# The band gaps of crystals that contain lithium

This table covers 15 crystals that contain lithium. Their band gaps were obtained from calculations with LDA in the unnamed code. Unlike the other columns, the mean atomic mass derives from the formula rather than from the calculations.

| crystal | mean atomic mass (u) | band gap (eV) |
|---|---|---|
| LiH (zinc blende) | 4 | 4.1 |
| LiAlH4 (I4_1/a) | 6 | 3.4 |
| LiB (P6_3/mmc) | 9 | 0.0 |
| LiGaO2 (R-3m) | 27 | 4.3 |
| LiF (P6_3mc) | 13 | 7.8 |
| LiCl (CsCl type) | 21 | 4.5 |
| LiBr (zinc blende) | 43 | 4.8 |
| LiH (CsCl type) | 4 | 0.3 |
| SrLiAl3N4 (P-1) | 26 | 2.8 |
| BaLiF3 (cubic perovskite) | 40 | 6.7 |
| LiGeN (P6_3mc) | 31 | 1.5 |
| LiBr (P6_3mc) | 43 | 4.8 |
| LiNbO3 (R-3c) | 30 | 2.6 |
| LiRh (WC type) | 55 | 0.0 |
| Li2Te (antifluorite) | 47 | 2.3 |

The band gap does not follow the mean atomic mass in any evident manner here.